**Computed values for crystals of space group P4/nmm that contain carbon: formation energy and lattice parameter c**

Calculations with SevenNet-l3i5 in SevenNet 0.13.0 gave the formation energy and lattice parameter c of 7 crystals of space group P4/nmm that contain carbon. The table below shows the results.

```
crystal  formation energy (eV/atom)  c (Å)
ZrTiC2                       −0.804  9.066
ZrTaC2                       −0.763  9.190
ZrHfC2                       −0.933  9.381
NbCrC                        −0.343  7.274
CaGaC                         0.263  7.860
ZrVC2                        −0.501  8.876
ZrNbC2                       −0.697  9.212
```

The lowest formation energy is found for ZrHfC2, with −0.933 eV/atom. The highest is found for CaGaC, with 0.263 eV/atom. The table shows a tendency. The larger the lattice parameter c, the lower the formation energy, in most cases.

Compare ZrNbC2 and ZrTiC2. The lattice parameter c is 9.212 Å for ZrNbC2 and 9.066 Å for ZrTiC2. The formation energy is −0.697 eV/atom for ZrNbC2 and −0.804 eV/atom for ZrTiC2. So ZrNbC2 has the larger lattice parameter c but the higher formation energy. Down the group, the formation energy falls at each step: ZrVC2 −0.501 eV/atom, ZrNbC2 −0.697 eV/atom, ZrTaC2 −0.763 eV/atom.